The entries of the following table give the mean nearest-neighbour distance, band gap and density of 7 crystals that contain oxygen, as computed with LDA in VASP. Compared with measurement, LDA generally underestimates volumes slightly, which leads to slightly high densities.

<table>
<tr><th>crystal</th><th>structure</th><th>mean nearest-neighbour distance (Å)</th><th>band gap (eV)</th><th>density (g/cm³)</th></tr>
<tr><td>HfTiSn2O6</td><td>Fm-3m</td><td>2.1150</td><td>1.7</td><td>7.455</td></tr>
<tr><td>BaZr2PbO6</td><td>P4/mmm</td><td>2.2350</td><td>3.3</td><td>7.301</td></tr>
<tr><td>Sr2CrWO6</td><td>P4/mmm</td><td>2.0595</td><td>0.0</td><td>7.267</td></tr>
<tr><td>Ga3InO6</td><td>R3</td><td>1.9401</td><td>2.4</td><td>6.877</td></tr>
<tr><td>LiNb2AgO6</td><td>R3</td><td>1.9656</td><td>1.8</td><td>5.836</td></tr>
<tr><td>WTeSe3O3</td><td>Cmm2</td><td>2.1062</td><td>0.0</td><td>4.903</td></tr>
<tr><td>Si3GeO8</td><td>P3m1</td><td>1.6095</td><td>4.8</td><td>2.224</td></tr>
</table>

Among all entries, the highest density is found for HfTiSn2O6 and the lowest density for Si3GeO8, with values of 7.455 g/cm³ and 2.224 g/cm³ respectively. In these crystals, a larger mean nearest-neighbour distance generally goes along with a higher density.

A counterexample is provided by WTeSe3O3, whose mean nearest-neighbour distance of 2.1062 Å is larger than the 1.9401 Å of Ga3InO6, while its density of 4.903 g/cm³ is lower than that of Ga3InO6, which is 6.877 g/cm³. The mean nearest-neighbour distance is nearly identical for HfTiSn2O6 and WTeSe3O3, at 2.1150 Å and 2.1062 Å, but their density differs markedly, being 7.455 g/cm³ and 4.903 g/cm³ respectively.